I calculated the densities of 14 crystals that contain hafnium with LDA in SIESTA. The results are in the table. The mean atomic mass in the table is not a calculated result. It follows from the formula.

| crystal | structure | density (g/cm³) | mean atomic mass (u) |
|---|---|---|---|
| Hf2CoPd | Heusler | 13.65 | 130.6 |
| HfC | rock salt | 13.21 | 95.3 |
| Hf2InC | R3m | 11.99 | 121.0 |
| Zr2Hf3N5 | R-3m | 11.50 | 78.8 |
| HfPbO3 | P4mm | 10.49 | 86.7 |
| ScHfN2 | P4/mmm | 9.54 | 62.9 |
| SrHfN2 | R-3m | 8.94 | 73.5 |
| ZrHfO4 | P2_1/m | 8.61 | 55.6 |
| Hf2TiNbO8 | Cmm2 | 7.56 | 52.1 |
| Sr2HfTiO6 | P4/mmm | 6.59 | 49.8 |
| HfS2 | CdI2 type | 6.52 | 80.9 |
| HfNb3S4O4 | Cmmm | 5.93 | 54.1 |
| Zr2HfTiO8 | C222 | 5.66 | 44.7 |
| Hf3SnO8 | P3m1 | 3.72 | 65.2 |

On the whole, the mean atomic mass is higher where the density is higher. An exception is ScHfN2: its density is higher than that of HfS2 (9.54 g/cm³ against 6.52 g/cm³), yet its mean atomic mass is lower (62.9 u against 80.9 u). HfS2 is less dense than ScHfN2 because its volume per atom is larger, 20.6 Å³ against 10.9 Å³. This holds although its atoms are heavier, as density is mean atomic mass over volume per atom. The density is highest for Hf2CoPd (13.65 g/cm³) and lowest for Hf3SnO8 (3.72 g/cm³).